For 9 crystals of four elements, formation energy, maximum zone-centre phonon frequency without LO shift and minimum optical phonon frequency were calculated with UPET at the PET-OMAD-S level, and the results are collected below.

| crystal | structure | formation energy (eV/atom) | max. phonon at Γ, no LO shift (cm⁻¹) | min. optical phonon at Γ (cm⁻¹) |
|---|---|---|---|---|
| Al4PS3N | P-6m2 | -0.44 | 511.83 | -234.4 |
| LuAlSnC2 | P-4m2 | 0.77 | 453.63 | -62.8 |
| Ca2YPC | P4/mmm | -0.46 | 427.32 | -59.2 |
| MgSnPbS3 | I4mm | -0.78 | 324.26 | -43.0 |
| BaPb3Se2S2 | R-3m | -0.89 | 207.84 | 30.9 |
| LiAlPBr | R3m | -0.23 | 529.53 | 52.9 |
| Zr5HfTi4Si6 | Amm2 | -0.90 | 363.98 | 71.8 |
| Hf3VC2N2 | R3m | -1.31 | 663.46 | 91.2 |
| Ti2Nb2CN3 | P4mm | -1.41 | 630.80 | 143.2 |

The highest formation energy in the table belongs to LuAlSnC2, at 0.77 eV/atom, and the lowest to Ti2Nb2CN3, at -1.41 eV/atom. As a rule, a higher formation energy goes along with a lower minimum optical phonon frequency in this table. For LiAlPBr and Ca2YPC, things go the other way: LiAlPBr leads in formation energy with -0.23 eV/atom against -0.46 eV/atom, but its minimum optical phonon frequency is higher, at 52.9 cm⁻¹ compared with -59.2 cm⁻¹. The 3 crystals that contain aluminium have a mean formation energy of 0.03 eV/atom, and the others one of -0.96 eV/atom.

Where the phonon table shows a negative frequency, the frequency is in fact imaginary. This indicates that the structure is not stable in its present form.